**Values of transverse speed of sound and elastic constant C33 calculated for crystals of four elements**

The table lists the calculated transverse speed of sound and elastic constant C33 of 7 crystals of four elements. All values were obtained with PBE in CP2K 2026.2.

```
crystal,structure,transverse speed of sound (km/s),C33 (GPa)
Cd2HgTe2S,P3m1,1.50,65.7
PbBiSbO6,P312,2.23,79.1
GaCd2CuS4,I-42m,2.30,84.8
MnZnSO,P3m1,2.56,136.2
LaTaGe2O8,I-4m2,3.13,387.2
NaLiTa2O6,R3,3.28,227.0
ScGaIn2O6,P-6m2,3.37,243.3
```

The elastic constant C33 ranges from 65.7 GPa for Cd2HgTe2S to 387.2 GPa for LaTaGe2O8. The elastic constants C33 and transverse speeds of sound in the table are broadly correlated: crystals with a higher elastic constant C33 mostly show a higher transverse speed of sound. An exception to this trend is LaTaGe2O8: its elastic constant C33 is higher than that of NaLiTa2O6 (387.2 GPa vs 227.0 GPa), yet its transverse speed of sound is lower (3.13 km/s vs 3.28 km/s).